This table collects the formation energy, Poisson's ratio, bulk modulus and Young's modulus of 7 crystals that contain titanium. Each value was calculated in MACE with MACE-MPA-0.

| crystal | structure | formation energy (eV/atom) | Poisson's ratio | bulk modulus (GPa) | Young's modulus (GPa) |
|---|---|---|---|---|---|
| TiVSi | half-Heusler | 0.34 | 0.4324 | 111.7 | 45.3 |
| Ti3Ta2Ru5 | P2/m | -0.60 | 0.3707 | 225.9 | 175.2 |
| Hf2TiSnO8 | P2 | -3.08 | 0.3702 | 164.1 | 127.8 |
| TiCd2SnO6 | R3 | -1.98 | 0.3674 | 135.1 | 107.5 |
| Ti2Ta4N3 | C2/m | -1.08 | 0.3238 | 275.3 | 291.1 |
| Hf4Ti2SiGeO16 | Pmmm | -3.14 | 0.2821 | 208.3 | 272.4 |
| HfTiNb2Si8 | Imm2 | -0.50 | 0.2615 | 167.4 | 239.5 |

Among these crystals, TiVSi has the highest Poisson's ratio, at 0.4324, and HfTiNb2Si8 the lowest, at 0.2615. The Poisson's ratio and the Young's modulus tend to move in opposite directions: where the Poisson's ratio is higher, the Young's modulus is mostly lower.

Ti3Ta2Ru5 and TiCd2SnO6 run against this tendency. Ti3Ta2Ru5 has the higher Poisson's ratio of the two (0.3707 and 0.3674), while its Young's modulus is higher (175.2 GPa and 107.5 GPa). Another counterexample is given by Ti2Ta4N3 and HfTiNb2Si8. With 0.3238, the Poisson's ratio of Ti2Ta4N3 is higher than the 0.2615 of HfTiNb2Si8, whereas the Young's modulus of Ti2Ta4N3, 291.1 GPa, is higher than that of HfTiNb2Si8, 239.5 GPa. The 3 crystals that contain hafnium have a mean Poisson's ratio of 0.3046, while the others average 0.3736.